This table gives minimum direct gap, layer spacing and mean nearest-neighbour distance for 7 sheets that contain arsenic. The values are not measured. They were calculated with LDA, using CP2K.

| crystal | form | minimum direct gap (eV) | layer spacing (Å) | mean nearest-neighbour distance (Å) |
|---|---|---|---|---|
| As2Te2S | 2 layers | 0.916 | 9.4381 | 2.726 |
| ZrAsBr | parallel, As over Br | 1.339 | 6.6711 | 2.653 |
| TiAsI | 2 layers | 0.213 | 6.1221 | 2.592 |
| MoAsF | 2 layers | 0.936 | 5.9173 | 2.280 |
| Sb2As2Te3Se3 | 2 layers | 0.193 | 5.8978 | 2.646 |
| GeAsSe | 2 layers | 1.802 | 5.6898 | 2.374 |
| BAs | 3 layers | 0.691 | 3.6603 | 1.926 |

Among these crystals, the minimum direct gap ranges from 0.193 eV for Sb2As2Te3Se3 to 1.802 eV for GeAsSe. In this table, the minimum direct gap and the layer spacing show no clear relation.